This table contains 17 crystals of space group F222 and their minimum optical phonon frequency, lattice parameter b and mean nearest-neighbour distance, each calculated with PET-OMAD-S in UPET 0.3.1.

| crystal | min. optical phonon at Γ (cm⁻¹) | b (Å) | mean nearest-neighbour distance (Å) |
|---|---|---|---|
| Sr10Si3Ge3 | 16.6 | 11.3393 | 3.0760 |
| ScNbSn4 | 49.9 | 9.4049 | 2.9179 |
| ScTaIn2As2 | 54.5 | 9.0810 | 2.7897 |
| ScTaAl2As2 | 104.3 | 8.7289 | 2.6749 |
| ScNbGe4 | 92.2 | 8.6907 | 2.6773 |
| TiNbGe4 | 106.8 | 8.5725 | 2.6242 |
| ZrTiSi2Ge2 | 116.4 | 8.5610 | 2.6372 |
| HfTiSi2Ge2 | 107.5 | 8.5273 | 2.6275 |
| TiTaSi2Ge2 | 132.6 | 8.4354 | 2.5686 |
| ZrTaSi4 | 147.0 | 8.4043 | 2.5955 |
| HfNbSi4 | 142.4 | 8.4001 | 2.5877 |
| HfTiSi4 | 139.3 | 8.3656 | 2.5830 |
| TaNbSi4 | 157.8 | 8.3185 | 2.5478 |
| TiNbSi4 | 177.8 | 8.2591 | 2.5356 |
| TiVSi2Ge2 | 130.1 | 8.2477 | 2.5324 |
| ScNbGa4 | 34.1 | 8.1179 | 2.6439 |
| TiVSi4 | 184.5 | 8.0492 | 2.4860 |

- In most cases, a larger mean nearest-neighbour distance goes with a lower minimum optical phonon frequency.
- ZrTaSi4 and TiVSi2Ge2 run against this tendency: ZrTaSi4 has the larger mean nearest-neighbour distance (2.5955 Å against 2.5324 Å), yet its minimum optical phonon frequency is higher (147.0 cm⁻¹ against 130.1 cm⁻¹).
- Sr10Si3Ge3 shows the largest mean nearest-neighbour distance, 3.0760 Å, while TiVSi4 shows the smallest mean nearest-neighbour distance, 2.4860 Å.
- Although TiNbGe4 and ScNbGa4 differ little in mean nearest-neighbour distance, with 2.6242 Å and 2.6439 Å, the minimum optical phonon frequency is 106.8 cm⁻¹ for TiNbGe4 and 34.1 cm⁻¹ for ScNbGa4.